**Surface energy and band gap of films with (11-20) faces**

This table holds calculated surface energy and band gap for 11 films with (11-20) faces. The method is PBE, and the program is VASP 6.6.1.

```
crystal            crystal structure   film  surface energy (J/m²)  band gap (eV)
FeNi(11-20)                     R-3m  3.8 Å                   2.16           0.00
ZnPtSn2(11-20)                 P-3m1  6.6 Å                   0.74           0.00
ZrRuN2(11-20)                   R-3m  5.0 Å                   2.82           0.00
TaSiC2(11-20)                    R3m  6.4 Å                   1.79           0.18
SrCaCu2Sb2(11-20)              P-3m1  6.8 Å                   0.81           0.32
GaInSb2(11-20)                  P3m1  9.1 Å                   0.30           0.93
Cd2HgSeS2(11-20)                P3m1  4.3 Å                   0.19           1.70
Hg2PBr(11-20)                    R3m  6.5 Å                   0.04           1.83
ZnCdSeS(11-20)                  P3m1  6.1 Å                   0.22           1.99
MgCdSeS(11-20)                  P3m1  8.4 Å                   0.33           2.13
NaCaLaI6(11-20)                 P312  7.9 Å                   0.14           2.48
```

Mean band gap: 1.94 eV for the 3 crystals that contain selenium, 0.72 eV for all others. Crystals with a higher surface energy mostly have a smaller band gap. MgCdSeS(11-20) and Cd2HgSeS2(11-20) go against this. MgCdSeS(11-20) has the higher surface energy, 0.33 J/m² to 0.19 J/m², while its band gap of 2.13 eV is larger than the 1.70 eV of Cd2HgSeS2(11-20). TaSiC2(11-20) and ZnPtSn2(11-20) also break the tendency. TaSiC2(11-20) has the higher surface energy of the two, 1.79 J/m² against 0.74 J/m², while its band gap of 0.18 eV is larger than the 0.00 eV of ZnPtSn2(11-20).